The values in this table are calculated work function, density of states near the Fermi level and surface energy for 10 films that contain palladium, obtained with PBE as implemented in GPAW.

\begin{tabular}{lrrrrr}
\hline
crystal & crystal structure & film & work function (eV) & DOS within 0.2 eV of the Fermi level (states/eV per atom) & surface energy (J/m²) \\
\hline
NiPdGe(11-20) & P3m1 & 8.1 Å & 4.8 & 0.750 & 1.12 \\
ScZnAlPd(110) & F-43m & 6.8 Å & 4.0 & 0.642 & 1.18 \\
PdPtGe2(010) & Pmn2\_1 & 5.8 Å & 4.7 & 0.577 & 1.23 \\
Ti2Pd3(001) & Cmcm & 4.6 Å & 4.3 & 0.930 & 1.47 \\
PdPtSi2(010) & P2\_1/m & 7.2 Å & 4.8 & 0.367 & 1.38 \\
LiMgHgPd(110) & F-43m & 9.2 Å & 4.0 & 0.464 & 0.82 \\
Fe3Pd(010) & Cmmm & 4.2 Å & 4.8 & 0.901 & 1.81 \\
Ag3Pd(100) & Pnnm & 10.0 Å & 4.6 & 0.349 & 0.90 \\
TiPdGe(10-10) & P-62m & 15.4 Å & 4.4 & 0.767 & 1.70 \\
FePd(110) & P4/mmm & 11.5 Å & 4.5 & 0.880 & 1.81 \\
\hline
\end{tabular}

The highest density of states near the Fermi level in the table belongs to Ti2Pd3(001), at 0.930 states/eV per atom, and the lowest to Ag3Pd(100), at 0.349 states/eV per atom. Where the surface energy is higher, the density of states near the Fermi level is mostly higher too. PdPtSi2(010) departs from this pattern relative to NiPdGe(11-20). Its surface energy is higher, 1.38 J/m² against 1.12 J/m², while its density of states near the Fermi level is lower, 0.367 states/eV per atom against 0.750 states/eV per atom.